**Computed lattice parameter c, estimated Vickers hardness, longitudinal speed of sound and elastic constant C12 across crystals of space group I-42m**

Here are calculated values for 8 crystals of space group I-42m, covering lattice parameter c, estimated Vickers hardness, longitudinal speed of sound and elastic constant C12, obtained with GFN1-xTB using tblite.

```
crystal    c (Å)  estimated Vickers hardness (GPa)  longitudinal speed of sound (km/s)  C12 (GPa)
B4AsP3      9.22                             20.06                                9.69      89.69
InB3P4      9.87                              9.44                                7.41      87.71
Si7Sn      11.34                              6.11                                7.00      67.03
Al4SbAsP2  11.19                              4.48                                5.64      57.97
Al4As3P    11.12                              4.64                                5.59      55.18
Ga4SbAsP2  11.54                              4.76                                4.78      49.36
Ga4SbAs2P  11.65                              4.42                                4.50      45.57
In4SbP3    12.14                              2.77                                4.19      54.55
```

As a rough rule in this table, the longitudinal speed of sound is higher for crystals whose elastic constant C12 is higher, although not every pair follows it. The trend breaks for In4SbP3 relative to Ga4SbAsP2, where a higher elastic constant C12 (54.55 GPa rather than 49.36 GPa) comes with a longitudinal speed of sound that is lower, namely 4.19 km/s rather than 4.78 km/s. Averaged over the 4 entries that contain antimony, the elastic constant C12 is 51.86 GPa, while the remaining crystals average 74.90 GPa.